## Computed minimum direct gaps across crystals that contain cadmium

We calculate minimum direct gaps for 10 crystals that contain cadmium with r2SCAN+rVV10, using VASP 6.6.1, and list them below. The crystal structures come from an earlier relaxation with r2SCAN+D3(BJ). The calculations do not produce the mean atomic mass. The formula determines it. Whether every crystal listed can be made remains open, since calculations of this kind do not show it. Some exist only on paper.

```
crystal    structure  minimum direct gap (eV)  mean atomic mass (u)
K2CdCl2F2     P4/mmm                    4.713                 42.79
Sc2CdSnO6      P-3m1                    0.781                 41.70
ZnCdH4O4        P2/m                    2.548                 24.58
K2CdBr2F2     P4/mmm                    4.017                 55.49
CdSe4S        Pmn2_1                    0.890                 76.73
CdMoTeO6     P-42_1m                    3.514                 47.99
ZnCdSn2O4       Imm2                    1.119                 59.90
K2CdI2F2      P4/mmm                    3.209                 68.91
CdSnO2          P4mm                    1.185                 65.78
CdSnO2        P2_1/m                    1.164                 65.78
```

In this set, mean atomic masses do not follow minimum direct gaps in any clear way. The mean minimum direct gap is 3.980 eV for the 3 crystals that contain potassium and 1.600 eV for all others. In K2CdCl2F2 4.713 eV, K2CdBr2F2 4.017 eV, K2CdI2F2 3.209 eV, only one element changes, moving down its group, and the minimum direct gap drops with every step.